### Films with (100) faces: work function and density of states near the Fermi level

The table lists work function and density of states near the Fermi level for 7 films with (100) faces, calculated with PBE+SOC in GPAW 26.7.0. Structural relaxation preceded these calculations and was done with PBE.

```
crystal         crystal structure                    film  work function (eV)  DOS within 0.2 eV of the Fermi level (states/eV per atom)
WMoSi4(100)                     –  8 Å, Si at the surface                4.46                                                        0.5
WMoSi2Ge2(100)                  –  8 Å, Ge at the surface                4.42                                                        0.6
NbSiAs(100)                P4/nmm                   7.0 Å                4.45                                                        0.6
WMoSi2As2(100)                  –  8 Å, As at the surface                4.75                                                        0.7
Al2WMoSi2(100)                  –  8 Å, Al at the surface                3.29                                                        0.7
Nb2GeSe(100)                 Imm2                   6.9 Å                4.36                                                        0.9
PtMo(100)                    Pmma                  11.2 Å                4.99                                                        1.0
```

The work function ranges from 3.29 eV for Al2WMoSi2(100) to 4.99 eV for PtMo(100). Across these crystals, the density of states near the Fermi level gives no clear indication of the work function.